## Computed volume per atom, elastic constant C12 and formation energy of crystals of space group P3m1 that contain tellurium

Below are the volume per atom, elastic constant C12 and formation energy of 16 crystals of space group P3m1 that contain tellurium. All values come from MACE-MPA-0 calculations run in MACE.

| crystal | volume per atom (Å³) | C12 (GPa) | formation energy (eV/atom) |
|---|---|---|---|
| TiSnTe | 23.89 | 24.0 | −0.30 |
| Mn2TeSe | 29.65 | 28.5 | −0.27 |
| Mg3Te2Se | 31.79 | 31.2 | −1.00 |
| Sr3GeTe | 37.36 | 32.6 | −0.83 |
| MgHgTeSe | 32.69 | 33.1 | −0.60 |
| Hg6TeSe3S2 | 30.78 | 33.6 | −0.17 |
| Cd6TeSe3S2 | 29.93 | 33.8 | −0.59 |
| ZnHgTeSe | 30.21 | 34.8 | −0.34 |
| Mg4Te2SeS | 29.69 | 35.8 | −1.09 |
| Be2Cd2TeS3 | 21.57 | 36.7 | −0.58 |
| Zn4Te2SeS | 25.84 | 37.7 | −0.58 |
| Mg6TeSe3S2 | 26.94 | 38.7 | −1.23 |
| Zn4TeSe2S | 24.27 | 41.1 | −0.65 |
| Zn6TeSe3S2 | 23.48 | 43.4 | −0.68 |
| Zn6TeS5 | 21.61 | 46.5 | −0.72 |
| Zn5BeTeS5 | 20.61 | 51.7 | −0.75 |

The highest elastic constant C12 in the table belongs to Zn5BeTeS5 (51.7 GPa), and the lowest to TiSnTe (24.0 GPa). Broadly speaking, the crystals whose elastic constant C12 is higher are the ones whose volume per atom is smaller.

One exception is ZnHgTeSe compared with TiSnTe: ZnHgTeSe has the higher elastic constant C12 of the two (34.8 GPa against 24.0 GPa), yet its volume per atom is larger (30.21 Å³ against 23.89 Å³). Hg6TeSe3S2 is another exception: its elastic constant C12 is higher than that of Mn2TeSe (33.6 GPa against 28.5 GPa), yet its volume per atom is larger (30.78 Å³ against 29.65 Å³). On average, the elastic constant C12 is 42.5 GPa for the 6 crystals that contain zinc and 32.8 GPa for all others. For the series Zn6TeSe3S2 43.4 GPa, Cd6TeSe3S2 33.8 GPa, Hg6TeSe3S2 33.6 GPa, replacing the element with the next one down the group lowers the elastic constant C12 every time. Keep in mind that these calculations say nothing about whether each crystal can actually be made. Some are known only on paper.